Minimum optical phonon frequency, lattice thermal conductivity at 300 K and maximum zone-centre phonon frequency without LO shift of crystals of three elements

In this section we look at 7 crystals of three elements, whose minimum optical phonon frequency, lattice thermal conductivity at 300 K and maximum zone-centre phonon frequency without LO shift were calculated with PBEsol in VASP and are given in the table below.

```
crystal      structure  min. optical phonon at Γ (cm⁻¹)  lattice thermal conductivity at 300 K (W/(m K))  max. phonon at Γ, no LO shift (cm⁻¹)
MgSiN2            R-3m                              284                                               41                                764.98
NiSi3P4          I-42m                              130                                               36                                499.70
In4AsP3          P-4m2                               52                                               33                                320.84
HfNiSi    half-Heusler                              246                                               32                                311.16
ZnBeS2             R3m                              111                                               28                                574.06
Cd3Te2Se          Imm2                               34                                                5                                180.66
Sr2PCl            R-3m                               92                                                2                                243.28
```

In most cases, a crystal with a higher maximum zone-centre phonon frequency without LO shift also has a higher minimum optical phonon frequency, though this should be read as a tendency rather than a strict rule. Looking closely, ZnBeS2 and HfNiSi do not fit the pattern. The maximum zone-centre phonon frequency without LO shift is 574.06 cm⁻¹ for ZnBeS2 and 311.16 cm⁻¹ for HfNiSi, while the minimum optical phonon frequency is 111 cm⁻¹ for ZnBeS2 and 246 cm⁻¹ for HfNiSi, so the minimum optical phonon frequency of ZnBeS2 is lower.